### A table of formation energy and mean nearest-neighbour distance for crystals that contain lithium

Here we have calculated the formation energy and mean nearest-neighbour distance for 12 crystals that contain lithium, using PBEsol as the method and VASP as the program, and collected the results in a table. One column needs no calculation at all: the mean atomic mass comes straight from the formula of each crystal.

| crystal | mean atomic mass (u) | formation energy (eV/atom) | mean nearest-neighbour distance (Å) |
|---|---|---|---|
| LiSbTe2 (C2) | 95.97 | −0.42 | 2.954 |
| Li2Ag4GeSn (P4/nmm) | 79.59 | −0.22 | 2.767 |
| Li3Al2Bi2 (C2/m) | 70.39 | −0.21 | 2.806 |
| Li3La2Ag (R-3m) | 67.75 | 0.00 | 2.988 |
| LiCu4As2P (P4/mmm) | 55.24 | 0.00 | 2.360 |
| Li2GePbS4 (P-42_1m) | 52.74 | −0.59 | 2.413 |
| LiInO2 (P4/mmm) | 38.44 | −1.44 | 2.002 |
| KLi3PbO4 (P-1) | 36.79 | −1.61 | 2.044 |
| LiScRu2O6 (I-42m) | 35.00 | −1.67 | 1.986 |
| LiNbO2 (P-3m1) | 32.96 | −2.03 | 2.037 |
| Li2NbVO6 (R3) | 25.37 | −2.52 | 1.857 |
| Li3N (P6/mmm) | 8.71 | −0.43 | 2.004 |

Looking only at the mean nearest-neighbour distance, we could hardly tell LiNbO2 (2.037 Å) from Li3N (2.004 Å). Their formation energy, on the other hand, is clearly different, with −2.03 eV/atom and −0.43 eV/atom. As a rule of thumb for this table, a larger mean nearest-neighbour distance mostly comes with a higher formation energy, even if not every pair of crystals follows it. Not every pair follows the trend, however. LiSbTe2 has a larger mean nearest-neighbour distance than LiCu4As2P, with 2.954 Å compared with 2.360 Å, but its formation energy of −0.42 eV/atom is lower than the 0.00 eV/atom of LiCu4As2P. The mean formation energy is −1.85 eV/atom for the 5 crystals that contain oxygen and −0.27 eV/atom for the crystals that remain.